The following data cover 7 carbon-doped crystals. For each, the table gives the change in volume per atom and distance to the site's neighbours, calculated with PET-OMat-S+D3(BJ) in UPET.

```
crystal    crystal structure                     defect  change in volume (%)  mean distance to neighbours (Å)
GaAl3N4                P-43m  C-doped, cell of 32 atoms                  1.25                             1.93
Sr6AlGaN6                P-6  C-doped, cell of 28 atoms                  0.89                             1.98
Al5InN6                 P3m1  C-doped, cell of 48 atoms                  0.87                             1.92
Hf3N4                  I-43d  C-doped, cell of 28 atoms                  0.49                             2.39
Al2SeS                 P-6m2  C-doped, cell of 32 atoms                 -2.10                             1.99
Ga2AsP                Pmn2_1  C-doped, cell of 32 atoms                 -3.13                             2.02
Ga2InAs3                P3m1  C-doped, cell of 36 atoms                 -3.29                             2.14
```

Of the crystals listed, C-doped GaAl3N4 has the largest change in volume per atom, at 1.25 %, and C-doped Ga2InAs3 has the smallest change in volume per atom, at -3.29 %. Broadly, the distance to the site's neighbours moves against the change in volume per atom: a larger change in volume per atom mostly goes with a smaller distance to the site's neighbours. Compare C-doped Hf3N4 with C-doped Ga2AsP: the change in volume per atom of C-doped Hf3N4 is larger (0.49 % against -3.13 %), while its distance to the site's neighbours is larger (2.39 Å against 2.02 Å). This runs against the tendency. Of the crystals listed, 4 contain nitrogen. Their mean change in volume per atom is 0.88 %, while that of the others is -2.84 %.